Listed below are 13 crystals of three elements together with their mean nearest-neighbour distance and elastic constant C11. These quantities were computed with PET-MAD-S 1.6, and the calculations were run in UPET.

| crystal | structure | mean nearest-neighbour distance (Å) | C11 (GPa) |
|---|---|---|---|
| Ta3WC4 | R-3m | 2.2101 | 464.49 |
| HfMo3N4 | P-3m1 | 2.1954 | 439.46 |
| InBN2 | P-4m2 | 1.7783 | 386.65 |
| GaInN2 | P-4m2 | 2.0162 | 290.85 |
| CuAsN2 | I-42d | 1.8771 | 222.28 |
| MgIn2O4 | spinel | 2.0722 | 211.51 |
| In2PN | P3m1 | 2.2681 | 141.70 |
| Si3As3N | P6_3/m | 2.0122 | 126.47 |
| LuYCl6 | Fm-3m | 2.5965 | 99.41 |
| Cd4SeS3 | P3m1 | 2.5582 | 79.09 |
| Cd2PI | R3m | 2.6060 | 63.20 |
| SrPbCl4 | R-3m | 3.0285 | 58.31 |
| HgPb3S4 | R-3m | 2.9168 | 34.95 |

The values of the mean nearest-neighbour distance span the interval between 1.7783 Å, found for InBN2, and 3.0285 Å, found for SrPbCl4. The table shows a tendency for the elastic constant C11 to decrease as the mean nearest-neighbour distance increases, such that crystals with a larger mean nearest-neighbour distance mostly have a lower elastic constant C11. One deviation concerns Ta3WC4 and CuAsN2. The mean nearest-neighbour distance is larger for Ta3WC4, at 2.2101 Å against 1.8771 Å, but the elastic constant C11 of Ta3WC4, 464.49 GPa, is higher than that of CuAsN2, 222.28 GPa. A further exception is found for HfMo3N4 and Si3As3N: HfMo3N4 has the larger mean nearest-neighbour distance of the two (2.1954 Å against 2.0122 Å), yet its elastic constant C11 of 439.46 GPa is higher than that of Si3As3N (126.47 GPa).